Electron affinity, surface energy and mean nearest-neighbour distance calculated for films with (10-10) faces

Using GPAW 26.7.0, the electron affinity, surface energy and mean nearest-neighbour distance were calculated at the PBEsol level for 11 films with (10-10) faces, and the values are summarised in the following table.

```
crystal           crystal structure    film  electron affinity (eV)  surface energy (J/m²)  mean nearest-neighbour distance (Å)
GeTe(10-10)               NiAs type   7.4 Å                   4.200                  0.298                                2.780
CdSe(10-10)                wurtzite  14.9 Å                   4.690                  0.309                                2.593
ZrSiC2(10-10)                P6_3mc  11.4 Å                   3.012                  1.178                                1.935
Mg2ZnO3(10-10)                P-3m1   7.8 Å                   3.952                  2.671                                1.960
BeS(10-10)                 wurtzite  11.8 Å                   3.074                  0.685                                2.053
HgTe(10-10)                wurtzite   4.0 Å                   4.029                  0.147                                2.752
GaAs(10-10)                wurtzite  13.8 Å                   4.075                  0.587                                2.438
Sn2PbSe2S(10-10)              P-3m1   3.6 Å                   4.392                  0.511                                2.650
ZnSe(10-10)                wurtzite  10.3 Å                   3.970                  0.372                                2.390
CdS(10-10)                NiAs type  13.2 Å                   5.147                  0.556                                2.672
AlF3(10-10)                    R-3c   4.3 Å                   3.502                  0.631                                1.758
```

The largest electron affinity in the table is that of CdS(10-10) (5.147 eV), and the smallest is that of ZrSiC2(10-10) (3.012 eV). Crystals with a larger electron affinity generally have a larger mean nearest-neighbour distance as well. CdSe(10-10) and HgTe(10-10) depart from this pattern: with 4.690 eV against 4.029 eV, CdSe(10-10) has the larger electron affinity, yet its mean nearest-neighbour distance of 2.593 Å is smaller than the 2.752 Å found for HgTe(10-10). A further exception is CdS(10-10): its electron affinity of 5.147 eV is larger than that of GeTe(10-10) (4.200 eV), yet its mean nearest-neighbour distance, 2.672 Å, is smaller than the 2.780 Å found for GeTe(10-10). Although their electron affinities are nearly equal, at 3.952 eV for Mg2ZnO3(10-10) and 4.029 eV for HgTe(10-10), the two crystals differ markedly in mean nearest-neighbour distance: 1.960 Å against 2.752 Å.